**Point defects in crystals that contain silver, calculated change in volume per atom and distance to the site's neighbours**

This record gives calculated change in volume per atom and distance to the site's neighbours for 19 point defects in crystals that contain silver. The calculations were run in UPET 0.3.1 with PET-OMat-S.

| crystal | crystal structure | defect | change in volume (%) | mean distance to neighbours (Å) |
|---|---|---|---|---|
| Ag | fcc | 6.25% Pt | -1.284 | 2.90 |
| CuAg2Sn | Pmm2 | 12.5% Ga | -1.271 | 2.85 |
| Ag2O3 | Fdd2 | 25% In | -1.115 | 2.24 |
| Al5Cu3Ag2 | Cm | 16.7% Pt | -1.109 | 2.76 |
| InAgPCl | Cm | 11.1% Mg, +4.5% biaxial strain in the (10-10) plane | -0.921 | 2.52 |
| Na2AgBi3S6 | C2/m | Sb-doped, cell of 24 atoms | -0.758 | 2.79 |
| AgAu | R-3m | 6.25% Zn | -0.574 | 2.89 |
| Zr3Ag | P4/mmm | Zn-doped, −1% biaxial strain in the (001) plane, cell of 32 atoms | -0.497 | 3.06 |
| Al4Ag | P-6m2 | Si-doped, cell of 40 atoms | -0.261 | 2.86 |
| EuAg4Sb2 | R-3m | 25% Au | -0.178 | 2.91 |
| Hf2Ag | I4/mmm | 5.56% Sc | 0.092 | 3.11 |
| Ag2PbO2 | C2/c | 25% N | 0.536 | 2.19 |
| CoCuAg | P3m1 | 11.1% Mn | 0.922 | 2.72 |
| Al5CuAg4 | P-6m2 | 8.33% Cd | 1.087 | 2.92 |
| CuAgSn | I4/mmm | 10% Au | 1.443 | 2.89 |
| Ga4FeAgSe8 | C2 | Br-doped, cell of 28 atoms | 1.718 | 2.78 |
| AgAu3 | Cu3Au type | Pb-doped, cell of 32 atoms | 1.812 | 3.03 |
| CuAgS | Cmcm | 25% Zn | 3.389 | 2.38 |
| Cu2AgPS4 | Pmn2_1 | Pb-doped, cell of 32 atoms | 4.455 | 2.81 |

No clear relation between the change in volume per atom and the distance to the site's neighbours was found in this table. Ag2O3 with 25% In (-1.115 %) and Al5Cu3Ag2 with 16.7% Pt (-1.109 %) were nearly equal in change in volume per atom. The distance to the site's neighbours, however, was 2.24 Å for Ag2O3 with 25% In and 2.76 Å for Al5Cu3Ag2 with 16.7% Pt.